# Computed mean nearest-neighbour distance and band gap for crystals that contain yttrium

For 9 crystals that contain yttrium, the mean nearest-neighbour distance and band gap were calculated with r2SCAN using GPAW 26.7.0, and the results are collected below. Mean atomic masses follow directly from the formulas and are not calculation results.

```
crystal     structure  mean nearest-neighbour distance (Å)  mean atomic mass (u)  band gap (eV)
YIn3       Cu3Au type                                3.256                108.34            0.0
YNb2V4Sn6        C222                                2.843                 91.60            0.0
YTaGa3Ag3       P-4m2                                2.841                100.33            0.0
Y3GaC           Pm-3m                                2.627                 69.69            0.0
Y2In3N5          Immm                                2.349                 59.23            0.7
YSc4N5           Immm                                2.250                 33.88            0.4
LuYO3            Pnma                                2.193                 62.37            5.0
YNbO4           P-4m2                                2.085                 40.97            2.1
Y2AlInO6           R3                                2.013                 41.56            4.5
```

The band gap is usually smaller where the mean nearest-neighbour distance is larger. Exceptions exist. One is Y2In3N5, whose mean nearest-neighbour distance of 2.349 Å is larger than the 2.250 Å of YSc4N5, while its band gap of 0.7 eV is larger than the 0.4 eV of YSc4N5. Averaged over the 3 crystals that contain oxygen, the band gap is 3.9 eV, against 0.2 eV for the rest.